Calculated mean nearest-neighbour distance, transverse speed of sound and Young's modulus of crystals that contain sulfur

The mean nearest-neighbour distance, transverse speed of sound and Young's modulus listed here for 10 crystals that contain sulfur are calculated values (PET-OMAD-S, UPET).

| crystal | mean nearest-neighbour distance (Å) | transverse speed of sound (km/s) | Young's modulus (GPa) |
|---|---|---|---|
| CdHg3S4 (P-43m) | 2.532 | 1.5 | 41 |
| CdHg2S3 (I-4m2) | 2.533 | 1.5 | 42 |
| Cd4TeSeS2 (Amm2) | 2.580 | 1.7 | 41 |
| NaLi2AgS2 (P-4m2) | 2.593 | 2.1 | 37 |
| VCu3S4 (I-42m) | 2.210 | 2.1 | 54 |
| Zn2TeS (P-4m2) | 2.427 | 2.4 | 75 |
| CdSO4 (Cmcm) | 1.612 | 2.5 | 71 |
| Hf2Si2SeS (P4mm) | 2.617 | 3.0 | 198 |
| W2MoS8O (Cmmm) | 2.268 | 3.2 | 101 |
| ScS (rock salt) | 2.572 | 3.9 | 148 |

No consistent trend links Young's modulus and mean nearest-neighbour distance in these data. The mean nearest-neighbour distance ranges from 1.612 Å for CdSO4 to 2.617 Å for Hf2Si2SeS.